Using SIESTA at the WC level, we obtain the minimum direct gap, electron affinity and ionisation energy of 9 films that contain magnesium, listed in the table. We take the crystal structures as relaxed with PBEsol and do not relax them again.

\begin{tabular}{lrrrrr}
\hline
crystal & crystal structure & film & minimum direct gap (eV) & electron affinity (eV) & ionisation energy (eV) \\
\hline
MgO(10-10) & – & 12 Å, Mg at the surface & 3.24 & 1.87 & 5.11 \\
Mg3Zn2O5(110) & I4/mmm & 4.2 Å & 2.56 & 2.63 & 4.65 \\
Mg3Br4F2(100) & I4/mmm & 7.7 Å & 4.15 & 3.07 & 7.22 \\
MgCdTe2(11-20) & P3m1 & 6.9 Å & 2.42 & 3.14 & 5.56 \\
MgCd4Te2Se3(11-20) & R3m & 4.4 Å & 2.37 & 3.38 & 5.75 \\
MgSiO3(100) & C2/m & 10.3 Å & 3.11 & 3.43 & 6.53 \\
MgCdSeS(11-20) & R3m & 8.3 Å & 2.37 & 3.84 & 6.21 \\
MgSiAs2(110) & I-42d & 8.4 Å & 0.90 & 4.21 & 5.09 \\
MgGeO3(100) & C2/m & 21.3 Å & 1.96 & 4.55 & 6.48 \\
\hline
\end{tabular}

Sorting by electron affinity, we find that the minimum direct gap mostly falls as the electron affinity rises. A case that does not fit is the comparison of MgSiO3(100) (electron affinity 3.43 eV, minimum direct gap 3.11 eV) with MgCdTe2(11-20) (electron affinity 3.14 eV, minimum direct gap 2.42 eV), where the larger electron affinity is accompanied by a larger minimum direct gap. Mg3Br4F2(100) gives the largest minimum direct gap, 4.15 eV. At the other end, MgSiAs2(110) gives 0.90 eV.